Computed effective electron mass and band gap of crystals of space group Imma that contain oxygen

The effective electron mass and band gap of 8 crystals of space group Imma that contain oxygen, calculated at the PBE level with SIESTA 5.4.2, are listed in the table.

| crystal | electron mass (mₑ) | band gap (eV) |
|---|---|---|
| MgZnSnO4 | 0.201 | 0.79 |
| MgSnO2 | 0.293 | 1.76 |
| ZnSnO2 | 0.314 | 1.54 |
| GeSnO2 | 0.362 | 0.83 |
| SrZrO3 | 0.628 | 3.48 |
| Y2BiSbO7 | 0.652 | 2.61 |
| Y2TaBiO7 | 0.758 | 2.17 |
| Y2NbBiO7 | 0.759 | 2.12 |

A broad positive correlation between band gap and effective electron mass is observed, with a larger band gap mostly going together with a larger effective electron mass. This tendency is not followed by SrZrO3 and Y2NbBiO7. Although the band gap of SrZrO3 is larger (3.48 eV against 2.12 eV), its effective electron mass of 0.628 mₑ is smaller than the 0.759 mₑ of Y2NbBiO7. The largest band gap is found for SrZrO3 (3.48 eV), the smallest for MgZnSnO4 (0.79 eV). Averaged over the 4 crystals that contain tin, the band gap amounts to 1.23 eV. The average over the rest of the table is 2.59 eV.